We calculated the net spin moment per atom, degree of spin polarisation near the Fermi level and mean nearest-neighbour distance of 12 crystals that contain gadolinium with PBEsol, using VASP. The results are shown in the table below.

```
crystal     structure  net moment per atom (μB)  degree of spin polarisation (%)  mean nearest-neighbour distance (Å)
GdGa        CsCl type                     3.559                            41.34                                 3.08
GdIrSi3          I4mm                     1.377                            13.45                                 2.48
GdN         NiAs type                     3.500                            99.07                                 2.48
GdPd3B          Pm-3m                     1.418                             4.90                                 2.31
GdPtSn2        P4/mmm                     1.750                            17.68                                 3.11
GdN         rock salt                     3.499                            72.49                                 2.46
GdRh5          P6/mmm                     1.157                             2.60                                 2.66
GdAl2     cubic Laves                     2.462                            26.61                                 2.93
Gd2AuSb4        P-4m2                     1.958                            17.26                                 2.94
SmGd2AlN       P4/mmm                     4.020                            73.50                                 2.60
GdCd2     cubic Laves                     2.480                            20.02                                 3.09
GdScIn       P6_3/mmc                     2.605                            55.27                                 3.08
```

As a rule, crystals with a larger net spin moment per atom also have a higher degree of spin polarisation near the Fermi level, though the rule does not hold in every case. GdGa does not follow this pattern. Its net spin moment per atom of 3.559 μB is larger than the 3.499 μB of GdN (rock salt), yet its degree of spin polarisation near the Fermi level, 41.34 %, is lower than that of GdN (rock salt) (72.49 %).